# Calculated minimum optical phonon frequency and electronic permittivity of crystals of three elements

Below are 17 crystals of three elements with their minimum optical phonon frequency and electronic permittivity. We computed them with PBEsol, using VASP 6.6.1.

```
crystal,structure,min. optical phonon at Γ (cm⁻¹),electronic relative permittivity
BPO4,I-4,223,2.6
MgGeN2,Pna2_1,160,5.0
NaSbO3,R-3,151,3.3
NbBO4,I4_1/amd,143,5.9
MgZn4S5,I-4,94,5.6
LaYO3,P2_1/m,92,4.7
AlGa3P4,P-4m2,84,10.1
SrMgTe2,R-3m,82,7.4
Th2TeN2,I4/mmm,68,10.1
SnPbO3,R3m,63,5.8
TiSeS,I2_12_12_1,53,8.7
Cs2PtCl6,Fm-3m,49,3.2
Ba4Te3Se,Pm-3m,42,6.1
AlAgO2,P3m1,-47,5.6
ScTlF4,P4/mmm,-65,2.8
Ca2PbO4,I4/mmm,-142,4.6
CaSeO4,F-43m,-248,3.1
```

BPO4 has the highest minimum optical phonon frequency, at 223 cm⁻¹. CaSeO4 has the lowest minimum optical phonon frequency, at −248 cm⁻¹. There is no clear trend between minimum optical phonon frequency and electronic permittivity among these crystals.

A minus sign in the frequency column marks an imaginary frequency. Such a frequency means that this form of the structure is not stable.